The table lists the maximum shift of a host atom and outward shift of the neighbours of 13 point defects in crystals that contain selenium. We calculate all values with PET-OMat-S in UPET.

| crystal | crystal structure | defect | max. shift of a host atom (Å) | mean outward shift of neighbours (Å) |
|---|---|---|---|---|
| Cs5AgSe3 | P-62m | Ag-on-Cs antisite (3-fold site), cell of 27 atoms | 0.7 | -0.719 |
| PtSe2 | – | Pt vacancy, sheet, cell of 35 atoms | 0.6 | -0.114 |
| Ga4Se3S | – | S vacancy, sheet, cell of 31 atoms | 0.5 | -0.217 |
| MgZnSe2 | P3m1 | Se-on-Zn antisite, −0.8% biaxial strain in the (0001) plane, cell of 36 atoms | 0.3 | 0.229 |
| GaIn5Se6 | – | Ga-on-Se antisite (site 5 of 6), sheet, cell of 36 atoms | 0.2 | 0.133 |
| Pb5SeS4 | C2/m | Pb vacancy (next to 5 S and 1 Se), cell of 29 atoms | 0.2 | 0.159 |
| MgZn2CdSe4 | P-42m | Cd-on-Zn antisite, cell of 32 atoms | 0.2 | 0.159 |
| Lu4Se3S | Pm-3m | S-on-Se antisite, cell of 32 atoms | 0.1 | -0.133 |
| Zn2TeSe | P3m1 | Zn vacancy (next to 4 Se), cell of 31 atoms | 0.1 | -0.047 |
| Sb2Te2Se | – | Sb vacancy, sheet, cell of 34 atoms | 0.1 | -0.004 |
| Zn3HgSeS3 | P3m1 | S-on-Se antisite, cell of 32 atoms | 0.1 | -0.079 |
| Zn5Se2S3 | R3m | Se-on-S antisite (site 2 of 3), cell of 30 atoms | 0.1 | 0.085 |
| Pt4SeS7 | – | S vacancy (site 3 of 3), sheet, cell of 35 atoms | 0.1 | -0.011 |

We find no clear connection between the maximum shift of a host atom and the outward shift of the neighbours of these crystals. Of all the crystals here, the Se-on-Zn antisite in MgZnSe2 shows the largest outward shift of the neighbours, at 0.229 Å, while the Ag-on-Cs antisite in Cs5AgSe3 shows the smallest outward shift of the neighbours, at -0.719 Å.